**How crystals of four elements compare in maximum zone-centre phonon frequency without LO shift, minimum optical phonon frequency, shear modulus and bulk modulus**

What follows are the calculated maximum zone-centre phonon frequency without LO shift, minimum optical phonon frequency, shear modulus and bulk modulus of 21 crystals of four elements. The method was PET-MAD-S 1.6+D3(BJ), and the program was UPET.

| crystal | max. phonon at Γ, no LO shift (cm⁻¹) | min. optical phonon at Γ (cm⁻¹) | shear modulus (GPa) | bulk modulus (GPa) |
|---|---|---|---|---|
| Al3Ga3WO12 (R3) | 891.9 | 155 | 103.68 | 227.59 |
| Al2BP2N (P3m1) | 852.9 | 102 | 73.64 | 121.13 |
| YSc2Al2N5 (R3m) | 735.1 | 122 | 151.93 | 208.11 |
| YSc2AlN4 (R3m) | 711.6 | 131 | 141.83 | 196.51 |
| Y6AlInN8 (C2/m) | 633.4 | -112 | 99.84 | 163.85 |
| BeCdSeS (P3m1) | 529.5 | 75 | 25.13 | 64.02 |
| KGaTeS (R3m) | 474.2 | 71 | 15.96 | 28.20 |
| LiTiAlPd (F-43m) | 435.2 | 208 | 65.23 | 118.60 |
| Mo4TeSeS6 (Pm) | 433.9 | 29 | 37.58 | 53.95 |
| Al3GaSbAs3 (R3m) | 381.7 | 46 | 35.74 | 63.91 |
| AlGa3In3As7 (R3m) | 374.0 | 28 | 32.52 | 61.72 |
| ZrSn4Se2S8 (P3m1) | 359.7 | 15 | 22.50 | 39.24 |
| GaIn2As2P (P-4m2) | 339.9 | 42 | 32.34 | 63.40 |
| Zn3TeSeS (Cm) | 304.9 | 65 | 29.19 | 61.71 |
| GaIn4Sb4P (Cm) | 300.0 | 40 | 23.65 | 48.79 |
| In8Te2Se3S3 (Pm) | 291.8 | 18 | 14.39 | 27.27 |
| Ca2Mg4Bi3Sb (Cm) | 274.6 | 42 | 24.92 | 37.16 |
| MgZnCd4Te6 (Cm) | 266.2 | 28 | 13.78 | 40.66 |
| InSbTe2Se (Cm) | 188.1 | 31 | 10.44 | 27.73 |
| BiSbTe2Se (Cm) | 182.8 | 34 | 16.69 | 30.13 |
| BiSb3Te4Se2 (Cm) | 179.2 | 41 | 17.30 | 28.19 |

The bulk modulus and the maximum zone-centre phonon frequency without LO shift mostly move together. A higher bulk modulus usually comes with a higher maximum zone-centre phonon frequency without LO shift. The tendency does not hold for Zn3TeSeS and KGaTeS. Of the two, Zn3TeSeS has the higher bulk modulus, at 61.71 GPa compared with 28.20 GPa. But its maximum zone-centre phonon frequency without LO shift of 304.9 cm⁻¹ is lower than the 474.2 cm⁻¹ of KGaTeS. Al3Ga3WO12 has the highest maximum zone-centre phonon frequency without LO shift in the table. The lowest belongs to BiSb3Te4Se2.

Imaginary phonon frequencies appear in the table as negative numbers. Their presence means the structure cannot stay stable in this form.